The table below holds calculated values of band gap, ionisation energy and electron affinity for 10 sheets that contain antimony. All of them come from PBE+D3(BJ) runs in GPAW.

| crystal | form | band gap (eV) | ionisation energy (eV) | electron affinity (eV) |
|---|---|---|---|---|
| Sb2Se3 | turned 180°, Se over Se | 0.39 | 5.223 | 4.83 |
| BiSbTeSe2 | parallel, Se over Se | 0.74 | 5.409 | 4.67 |
| Bi2Sb4Te7Se2 | 2 layers | 0.39 | 4.824 | 4.44 |
| BiSb3Te5Se | 2 layers | 0.36 | 4.754 | 4.40 |
| Bi4Sb2Te9 | 2 layers | 0.48 | 4.861 | 4.38 |
| BiSb3Te6 | 3 layers | 0.30 | 4.643 | 4.34 |
| Sb6Te8S | 2 layers | 0.43 | 4.754 | 4.32 |
| Sb2Te3 | parallel, Te over Sb | 0.46 | 4.651 | 4.19 |
| BiSbS2I2 | single layer | 1.76 | 5.945 | 4.19 |
| SnBiSbTe4 | single layer | 0.69 | 4.867 | 4.18 |

The table shows a tendency for the band gap to increase with the ionisation energy. Compare Sb2Se3 with Sb2Te3: Sb2Se3 has the higher ionisation energy (5.223 eV versus 4.651 eV) but the smaller band gap (0.39 eV versus 0.46 eV). BiSbS2I2 has the largest band gap in the table, 1.76 eV, and BiSb3Te6 the smallest, 0.30 eV.